**Computed formation energy, elastic constant C11 and elastic constant C12 for crystals of three elements**

For this table we took 15 crystals of three elements and ran SevenNet-l3i5 calculations in SevenNet 0.13.0 to get their formation energy, elastic constant C11 and elastic constant C12. The mean atomic mass was simply worked out from each formula and was not part of the calculated results.

\begin{tabular}{lrrrrr}
\hline
crystal & structure & mean atomic mass (u) & formation energy (eV/atom) & C11 (GPa) & C12 (GPa) \\
\hline
CoNi6Pd & R-3m & 64.69 & 0.11 & 318.34 & 155 \\
Zr2NO & R-3m & 53.11 & -2.09 & 340.44 & 163 \\
SnS2O6 & Pa-3 & 30.98 & -1.23 & 59.93 & 34 \\
Fe3Pd3Pt2 & P-4m2 & 109.62 & -0.07 & 136.20 & 183 \\
BaYAs & I4/mmm & 100.39 & -0.67 & 79.02 & 39 \\
CdPbF4 & P4/mmm & 65.93 & -2.32 & 109.41 & 65 \\
AlTlSb2 & P-4m2 & 118.72 & -0.03 & 55.61 & 28 \\
Cu2AuSn & Heusler & 110.69 & 0.00 & 92.79 & 111 \\
Ni3Sn2Sb & P6/mmm & 89.21 & -0.19 & 150.07 & 97 \\
NiWGe & I4mm & 105.05 & 0.09 & 364.58 & 191 \\
TiSnN2 & R-3m & 48.65 & -0.46 & 318.23 & 115 \\
Ni2CuSn & Heusler & 74.91 & -0.16 & 147.63 & 161 \\
AlNO4 & P3\_221 & 17.50 & -1.00 & 102.11 & 48 \\
Co2PtIr & I-4m2 & 126.29 & -0.04 & 306.60 & 273 \\
Ga3In4As7 & R3m & 85.21 & -0.26 & 85.07 & 34 \\
\hline
\end{tabular}

NiWGe stood out with the highest elastic constant C11 of the set, 364.58 GPa, and AlTlSb2 with the lowest elastic constant C11, 55.61 GPa. When we lined up elastic constant C11 against elastic constant C12, the crystals with a higher elastic constant C11 mostly had a higher elastic constant C12 too, though not in every case. One exception was TiSnN2 against Fe3Pd3Pt2. TiSnN2 had the higher elastic constant C11 (318.23 GPa against 136.20 GPa), yet its elastic constant C12 was lower, 115 GPa against 183 GPa. Likewise, when we put Zr2NO next to Co2PtIr, Zr2NO had the higher elastic constant C11 at 340.44 GPa compared with 306.60 GPa, but for elastic constant C12 it was the other way round from what the trend suggested, with 163 GPa for Zr2NO being lower than 273 GPa for Co2PtIr.